# Crystals that contain arsenic, computed mean nearest-neighbour distance, elastic constant C13, elastic constant C44 and Young's modulus

Calculated mean nearest-neighbour distance, elastic constant C13, elastic constant C44 and Young's modulus for 11 crystals that contain arsenic follow. Method: PBEsol, program: unnamed code.

\begin{tabular}{lrrrr}
\hline
crystal & mean nearest-neighbour distance (Å) & C13 (GPa) & C44 (GPa) & Young's modulus (GPa) \\
\hline
K2ZnCdAs2 (P-6m2) & 2.86 & 9 & 13.5 & 48.2 \\
MgSn2As2 (R-3m) & 2.77 & 36 & 34.9 & 73.8 \\
In6Sb3As2P (P3m1) & 2.68 & 28 & 20.4 & 60.9 \\
InAs (wurtzite) & 2.63 & 31 & 20.9 & 65.9 \\
Ga5Sb4As (R3m) & 2.58 & 27 & 29.0 & 80.0 \\
CeNiAs (P6\_3/mmc) & 2.57 & 67 & 59.2 & 139.8 \\
In4AsP3 (P3m1) & 2.56 & 35 & 24.8 & 78.2 \\
AlGaInAs3 (P6\_3mc) & 2.48 & 32 & 26.6 & 85.9 \\
Ga3AlAs4 (P-4m2) & 2.45 & 51 & 53.8 & 105.7 \\
Ga4SbAs2P (P-42m) & 2.44 & 48 & 51.2 & 101.3 \\
Li5TiAs2N (P4/mmm) & 2.19 & 22 & 53.8 & 124.6 \\
\hline
\end{tabular}

A higher Young's modulus generally goes with a higher elastic constant C44, though not in every case. Compare AlGaInAs3 and MgSn2As2: Young's modulus is 85.9 GPa and 73.8 GPa, elastic constant C44 is 26.6 GPa and 34.9 GPa. So AlGaInAs3 has the higher Young's modulus but the lower elastic constant C44.

Calculations like these say nothing about synthesis. Some of the crystals listed exist only on paper.